### Table of energy above the bulk and mean nearest-neighbour distance for sheets that contain selenium

For 16 sheets that contain selenium, the table gives the energy above the bulk and mean nearest-neighbour distance as we calculate them with SevenNet-0+D3(BJ), using SevenNet.

| crystal | form | energy above the bulk (J/m²) | mean nearest-neighbour distance (Å) |
|---|---|---|---|
| Bi2Sb2Te3Se3 | 2 layers | 0.5 | 2.918 |
| GaSe | 4 layers | 0.3 | 2.460 |
| Sn3Se4S2 | 2 layers | 0.3 | 2.655 |
| Sb2Te2Se | single layer | 0.5 | 2.950 |
| WSeS | single layer | 0.5 | 2.456 |
| GeSn2Se6 | 2 layers | 0.3 | 2.611 |
| SnSeS | 4 layers | 0.3 | 2.644 |
| MoTeSe | 5 layers | 0.6 | 2.603 |
| ZrHf3Se8 | single layer | 0.5 | 2.676 |
| BiSe2 | 3 layers | 0.6 | 2.647 |
| GaInSe2 | 2 layers | 0.3 | 2.568 |
| MoSeS | 2 layers | 0.5 | 2.452 |
| PtSnSe2S2 | single layer | 0.4 | 2.482 |
| Ga2TeSe | 2 layers | 0.3 | 2.497 |
| HfSe2 | 2 layers | 0.5 | 2.672 |
| GaInTeSe | 4 layers | 0.4 | 2.631 |

The mean nearest-neighbour distance is largest for Sb2Te2Se, at 2.950 Å, and smallest for MoSeS, at 2.452 Å. We find no clear link between energy above the bulk and mean nearest-neighbour distance here.